# Sheets that contain selenium: electron affinity, band gap and ionisation energy

Below are electron affinity, band gap and ionisation energy of 10 sheets that contain selenium. All values come from r2SCAN+rVV10 calculations in VASP. The calculations use structures relaxed with rev-vdW-DF2.

| crystal | form | electron affinity (eV) | band gap (eV) | ionisation energy (eV) |
|---|---|---|---|---|
| B2SeC | 2 layers | 3.41 | 0.60 | 4.01 |
| SnSe | 3 layers | 3.56 | 1.00 | 4.57 |
| Ge3SnSe4 | 2 layers | 3.71 | 1.12 | 4.83 |
| Sb2Se3 | 2 layers | 4.27 | 0.94 | 5.21 |
| WSe2 | turned 180°, Se over a hollow | 3.69 | 1.58 | 5.27 |
| WMoSe4 | 2 layers | 3.94 | 1.38 | 5.32 |
| MgIn2Se4 | single layer | 4.44 | 1.18 | 5.61 |
| PbBi2Se4 | 2 layers | 5.07 | 0.71 | 5.78 |
| PtSnSe4 | 2 layers | 4.87 | 1.10 | 5.97 |
| Sc2Ge2Se5 | 2 layers | 4.92 | 1.04 | 5.97 |

Of the crystals listed, WSe2 has the largest band gap (1.58 eV) and B2SeC the smallest band gap (0.60 eV). Across these crystals, the ionisation energy gives no clear indication of the band gap. Sb2Se3 and WSe2 match closely in ionisation energy, at 5.21 eV and 5.27 eV, while their band gap values, 0.94 eV and 1.58 eV, are clearly apart.